We computed density and volume per atom with PBEsol in GPAW for 6 crystals of space group Pmma, and the table gives the results. Unlike the other columns, the mean atomic mass needs no calculation, since the formula fixes it.

| crystal | density (g/cm³) | mean atomic mass (u) | volume per atom (Å³) |
|---|---|---|---|
| SnPb | 7.178 | 162.95 | 37.7 |
| AuTe2I | 8.043 | 144.77 | 29.9 |
| NbIr | 15.180 | 142.56 | 15.6 |
| CoNiAs2 | 8.160 | 66.87 | 13.6 |
| CoW | 15.838 | 121.39 | 12.7 |
| HfWO5 | 8.379 | 63.19 | 12.5 |

If you compare crystals two at a time, the one with the larger volume per atom mostly has the lower density. The tendency does not hold for NbIr and CoNiAs2. The volume per atom is 15.6 Å³ for NbIr and 13.6 Å³ for CoNiAs2, while the density is 15.180 g/cm³ and 8.160 g/cm³ respectively, so the density of NbIr is higher. Although the atoms of NbIr take up more room than those of CoNiAs2, NbIr is the denser of the two. This comes down to mean atomic mass: 142.56 u for NbIr against 66.87 u for CoNiAs2. The highest density in the table belongs to CoW (15.838 g/cm³), the lowest to SnPb (7.178 g/cm³).